Results for films with (100) faces that contain silicon: surface energy and work function

We calculate the surface energy and work function of 9 films with (100) faces that contain silicon with PBE, using CP2K, and collect the values in the table below.

```
crystal,crystal structure,film,surface energy (J/m²),work function (eV)
Ni2SiGe(100),P2_1,9.3 Å,0.6,4.631
ZrPtSi2(100),Pmn2_1,12.3 Å,1.2,4.203
Pd2SiGe(100),Pmn2_1,6.9 Å,1.2,4.447
Hf2SiPb(100),Pmn2_1,5.9 Å,1.2,4.279
TiPdSi2(100),P2_1/m,9.7 Å,1.3,4.517
Co2SiGe(100),P2_1,9.1 Å,1.4,4.473
ScVSi2(100),Pmn2_1,5.4 Å,1.6,3.879
ZrTiSi2(100),Pmn2_1,5.6 Å,1.8,3.897
Ta6SiC5(100),C2/m,9.7 Å,3.2,4.055
```

The table shows a tendency for the work function to decrease as the surface energy increases. Counter to this tendency, the work function of Co2SiGe(100) (4.473 eV) is larger than that of ZrPtSi2(100) (4.203 eV), even though the surface energy of Co2SiGe(100) is higher (1.4 J/m² vs 1.2 J/m²). A further exception is TiPdSi2(100). Compared with Pd2SiGe(100), it shows a higher surface energy (1.3 J/m² versus 1.2 J/m²) but a work function that is larger (4.517 eV versus 4.447 eV). Of all entries, Ni2SiGe(100) reaches the largest work function (4.631 eV), while ScVSi2(100) shows the smallest (3.879 eV).